### Results for crystals that contain nitrogen: band gaps

The table below covers 11 crystals that contain nitrogen. Its columns give the band gaps. None of these values was measured. They come from HSE03 calculations in VASP 6.6.1. The geometry of each crystal was relaxed earlier, using LDA. The mean atomic mass is not a calculated result. It follows from the formula.

| crystal | structure | band gap (eV) | mean atomic mass (u) |
|---|---|---|---|
| TaN | rock salt | 0.00 | 97 |
| Al3In3Sb5N | P3m1 | 0.00 | 87 |
| Y3In5N8 | Cmm2 | 1.91 | 60 |
| ScInN2 | P3m1 | 2.41 | 47 |
| InAlN2 | P3m1 | 1.97 | 42 |
| InBN2 | P3m1 | 1.75 | 38 |
| Y3Sc5N8 | Cmm2 | 0.71 | 38 |
| CrN | rock salt | 0.00 | 33 |
| Al5InPN5 | P3m1 | 0.00 | 29 |
| Sc2Al3GaN6 | P3m1 | 1.99 | 27 |
| Al5GaPN5 | P3m1 | 0.00 | 25 |

In this table, the mean atomic mass and the band gap show no clear relation. Among the crystals that contain scandium, 3 in all, the mean band gap is 1.70 eV. Among the others it is 0.70 eV.